# The substitution energy and maximum gap near the Fermi level of point defects in crystals that contain sulfur

I ran PBEsol calculations in the unnamed plane-wave code for 10 point defects in crystals that contain sulfur, and the table below gives the substitution energy and maximum gap near the Fermi level that came out of them.

```
crystal     crystal structure                             defect  substitution energy (eV)  max. gap near the Fermi level (eV)
CdCu2GeS4              Pmn2_1         Ga-doped, cell of 32 atoms                     −0.59                               0.526
CuSbS2                   Pnma         Pt-doped, cell of 32 atoms                      0.98                               0.267
CdSbS2Br                 C2/m         Al-doped, cell of 30 atoms                     −0.17                               1.509
Nb2W2MoS10                  –  Se-doped, sheet, cell of 30 atoms                      0.42                               1.403
RbLaS2                   R-3m          Y-doped, cell of 28 atoms                      0.07                               2.466
Na4SeSO8                 F222          F-doped, cell of 28 atoms                     −0.33                               2.866
BaTiS4                   C2/c         Zr-doped, cell of 48 atoms                     −0.49                               1.290
CdS               zinc blende         Gd-doped, cell of 32 atoms                     −1.97                               1.136
CoSbS                   P2_13         Cl-doped, cell of 48 atoms                      1.05                               0.492
ScIn3S6                    R3         Se-doped, cell of 30 atoms                      0.32                               1.331
```

Cl-doped CoSbS comes out with the highest substitution energy in the table (1.05 eV), and Gd-doped CdS with the lowest substitution energy (−1.97 eV). I looked for a link between the maximum gap near the Fermi level and the substitution energy, but within this table there is none that stands out. The mean substitution energy is −0.91 eV for the 3 crystals that contain cadmium and 0.29 eV for all the others.

These are neutral defects, and their energies assume the atoms are exchanged with the pure elements.